Volume per atom, density of states near the Fermi level and formation energy for crystals of two elements

The table lists 9 crystals of two elements with their volume per atom, density of states near the Fermi level and formation energy. All values were calculated with r2SCAN in VASP.

```
crystal,structure,volume per atom (Å³),DOS within 0.2 eV of the Fermi level (states/eV per atom),formation energy (eV/atom)
WP2,Cmc2_1,14.781,0.17,-0.4012
Ag2Sn,antifluorite,22.627,0.38,0.1808
NaPb3,Cu3Au type,29.147,0.48,-0.1741
Zr5Te4,I4/m,25.433,0.57,-0.9674
Sn2C,antifluorite,20.985,0.27,1.4910
W5Mo,C2/m,15.930,0.43,-0.0003
PdSi,Pnma,14.793,0.23,-0.5130
In6Rh,P4/mmm,23.954,0.44,-0.1415
RuSe4,C2/m,21.684,0.27,-0.1886
```

NaPb3 has the largest volume per atom, with 29.147 Å³. WP2 has the smallest, with 14.781 Å³. The volume per atom mostly rises with the density of states near the Fermi level. Crystals with a higher density of states near the Fermi level usually show a larger volume per atom. W5Mo and RuSe4 go against this tendency. W5Mo has the higher density of states near the Fermi level of the two (0.43 states/eV per atom against 0.27 states/eV per atom). Yet its volume per atom is smaller (15.930 Å³ against 21.684 Å³).